### Results for crystals of space group Immm: densities of states near the Fermi level

In the table, calculated values of the densities of states near the Fermi level are given for 15 crystals of space group Immm. The calculations were performed with VASP 6.6.1 at the SCAN level. Structural relaxation had been performed with r2SCAN before the calculations reported here. The column for the mean atomic mass is given by the formula and does not depend on the calculations.

| crystal | DOS within 0.2 eV of the Fermi level (states/eV per atom) | mean atomic mass (u) |
|---|---|---|
| ReW3 | 0.58 | 184.4 |
| HgPb2Te3 | 0.31 | 166.3 |
| CuAgAu2Sn2 | 0.31 | 133.8 |
| Hf3CN2 | 0.25 | 95.9 |
| ZrHf4N5 | 0.28 | 87.5 |
| Ba2CuO3 | 0.12 | 64.4 |
| Sr3Al2Si2 | 0.27 | 53.3 |
| Zr4NbN5 | 0.36 | 52.8 |
| Zr3CN2 | 0.27 | 52.3 |
| Y2AlSi2 | 0.44 | 52.2 |
| Zr4TiN5 | 0.35 | 48.3 |
| Sr2CuO3 | 0.12 | 47.8 |
| ZrTi4N5 | 0.40 | 35.3 |
| V3CN2 | 0.70 | 32.1 |
| Ca2CuO3 | 0.12 | 31.9 |

For V3CN2 and Ca2CuO3, the mean atomic mass is nearly identical (32.1 u and 31.9 u), but the density of states near the Fermi level differs markedly (0.70 states/eV per atom and 0.12 states/eV per atom). No systematic dependence of the density of states near the Fermi level on the mean atomic mass can be discerned from these data.